### Notes on band gap and effective electron mass in crystals that contain nitrogen

Calculated band gap and effective electron mass for 9 crystals that contain nitrogen (optB88-vdW, CP2K). Structures were relaxed beforehand with PBE. The mean atomic mass needs no calculation beyond the formula. Calculations of this kind say nothing about whether each crystal can actually be made, and some of them are known only on paper.

| crystal | band gap (eV) | electron mass (mₑ) | mean atomic mass (u) |
|---|---|---|---|
| Sc5InN6 (Cmmm) | 0.42 | 0.285 | 35 |
| Al3Ga3As5N (Pmm2) | 0.48 | 0.198 | 57 |
| Sc2Ga2InN5 (R-3m) | 0.97 | 0.327 | 41 |
| YSc4Al4InN10 (P-1) | 1.04 | 0.448 | 32 |
| Ge5SnN8 (I-4) | 1.11 | 0.171 | 42 |
| Al2Ga2PN3 (Fmm2) | 1.16 | 0.218 | 33 |
| Sc2Al2GaInN6 (C2) | 1.79 | 0.565 | 34 |
| Si3Ge3N8 (R3) | 2.89 | 0.345 | 30 |
| MgZn3Si4N8 (P1) | 3.36 | 0.342 | 28 |

On the whole, crystals with a higher mean atomic mass have a smaller band gap, though not without exception. The trend fails for Ge5SnN8 and Sc5InN6. Although the mean atomic mass of Ge5SnN8 is higher (42 u, against 35 u), its band gap is larger, at 1.11 eV against 0.42 eV. MgZn3Si4N8 has the largest band gap, at 3.36 eV. Sc5InN6 has the smallest, at 0.42 eV.